**Maximum atomic spin moment and gap between filled and empty levels of nickel-doped crystals**

Calculated maximum atomic spin moment and gap between filled and empty levels for 13 nickel-doped crystals (PBEsol, the unnamed code).

```
crystal    crystal structure                                                                 defect  max. spin moment of an atom (μB)  gap between filled and empty levels (eV)
LiSiBO4                  I-4                                             Ni-doped, cell of 35 atoms                              1.75                                      0.90
GaN                 wurtzite                                             Ni-doped, cell of 36 atoms                              1.60                                      0.58
MgO                rock salt                                             Ni-doped, cell of 54 atoms                              1.55                                      1.77
MgZn4O5                 C2/m                                             Ni-doped, cell of 30 atoms                              1.51                                      0.93
CdS                 wurtzite                                             Ni-doped, cell of 36 atoms                              1.20                                      0.00
PbTe               rock salt                                             Ni-doped, cell of 32 atoms                              1.00                                      0.16
PbS                rock salt                                             Ni-doped, cell of 32 atoms                              0.98                                      0.00
Li2O                    Pnma                                             Ni-doped, cell of 48 atoms                              0.87                                      0.71
Al2O3                   R-3c                                             Ni-doped, cell of 70 atoms                              0.75                                      0.00
GaInO3              P6_3/mmc                                             Ni-doped, cell of 40 atoms                              0.72                                      0.00
Li6BrClO2             P4/mmm                                             Ni-doped, cell of 30 atoms                              0.71                                      0.23
AlGaSbP                   Cm  Ni-doped, −1.5% biaxial strain in the (10-10) plane, cell of 36 atoms                              0.42                                      0.00
LiTaO3                   R3c                                             Ni-doped, cell of 40 atoms                              0.27                                      0.00
```

In crystals whose maximum atomic spin moment is larger, the gap between filled and empty levels is mostly larger. The trend fails for Ni-doped CdS and Ni-doped Li6BrClO2. Although the maximum atomic spin moment of Ni-doped CdS is larger (1.20 μB, against 0.71 μB), its gap between filled and empty levels is smaller, at 0.00 eV against 0.23 eV.